**Computed Poisson's ratio and mean nearest-neighbour distance of crystals that contain nickel**

All 10 crystals that contain nickel in the table were run through UPET 0.3.1 with PET-OMat-S to obtain their Poisson's ratio and mean nearest-neighbour distance.

| crystal | Poisson's ratio | mean nearest-neighbour distance (Å) |
|---|---|---|
| Ni3Pd (R-3m) | 0.3153 | 2.4949 |
| CdNi3C (Pm-3m) | 0.3506 | 2.0875 |
| CoNiSiGe (Pmn2_1) | 0.3187 | 2.3112 |
| CdNiTe2 (Cm) | 0.4214 | 2.5860 |
| Ni2BiAs (P-6m2) | 0.3796 | 2.4989 |
| Ta2NiRuSi2 (R-3m) | 0.3571 | 2.5082 |
| AlCoNi (I4mm) | 0.3316 | 2.4555 |
| NiRhRu (P3m1) | 0.2753 | 2.5890 |
| Al2Ni3Cu3 (Pmm2) | 0.3382 | 2.5321 |
| Ni5Ir3 (Cmm2) | 0.3057 | 2.5213 |

Plotted against each other, mean nearest-neighbour distance and Poisson's ratio scatter without a clear trend in this set. Ni3Pd and Ni2BiAs have nearly the same mean nearest-neighbour distance (2.4949 Å and 2.4989 Å), but their Poisson's ratio differs clearly: 0.3153 against 0.3796.